PBEsol calculations in the unnamed plane-wave code gave the density and Fermi velocity listed here for 7 crystals that contain selenium.

| crystal | density (g/cm³) | mean Fermi velocity (×10⁵ m/s) |
|---|---|---|
| Mn2TeSe (R3m) | 4.9 | 2.1 |
| TiSnSe (P3m1) | 6.7 | 4.1 |
| ZnCdSe2 (R-3m) | 6.9 | 4.2 |
| PdTeSe (P3m1) | 8.1 | 5.9 |
| InAuSe2 (R-3m) | 9.0 | 6.4 |
| CuSe (P4_2/mmc) | 5.8 | 7.7 |
| YSe (rock salt) | 6.1 | 8.5 |

There is no clear link between density and Fermi velocity here. The highest density belongs to InAuSe2 at 9.0 g/cm³, the lowest density to Mn2TeSe at 4.9 g/cm³.